# Calculated densities for crystals of space group Cmmm

For 13 crystals of space group Cmmm, the densities were calculated with PBE using VASP 6.6.1, and the results are collected in the table. The column for mean atomic mass was filled in from the formulas, not from the calculations.

\begin{tabular}{lrr}
\hline
crystal & mean atomic mass (u) & density (g/cm³) \\
\hline
RhC & 57 & 7.51 \\
W3Mo & 162 & 16.76 \\
SrRhB3 & 45 & 5.18 \\
Li3ZrO & 26 & 2.97 \\
LiTa3O4 & 77 & 10.34 \\
Mg2Ga2O3 & 34 & 3.15 \\
Mo & 96 & 9.27 \\
SbSeBr3 & 88 & 3.52 \\
AlH5 & 5 & 1.01 \\
PrYSe3 & 93 & 4.93 \\
Mg4Au & 59 & 4.33 \\
Nb2SnTe3 & 115 & 7.39 \\
Hf4Br & 159 & 11.35 \\
\hline
\end{tabular}

The density ranged from 1.01 g/cm³ for AlH5 to 16.76 g/cm³ for W3Mo, so these two crystals had the lowest and the highest density in the set. Across the table, the mean atomic mass was generally higher for crystals whose density was higher. RhC did not follow this tendency. Its density was higher than that of SbSeBr3 (7.51 g/cm³ against 3.52 g/cm³), yet its mean atomic mass was lower, at 57 u against 88 u. Although the atoms of SbSeBr3 were heavier, it was the less dense of the two because they took up more room, with a volume per atom of 41.6 Å³ against 12.7 Å³ for RhC. A further deviation appeared when LiTa3O4 was compared with Nb2SnTe3. The mean atomic mass of LiTa3O4 came out lower (77 u against 115 u), although LiTa3O4 had the higher density (10.34 g/cm³ against 7.39 g/cm³). We traced the lower density of Nb2SnTe3 to its volume per atom of 25.7 Å³, against 12.3 Å³ for LiTa3O4. Its heavier atoms were not enough to offset this.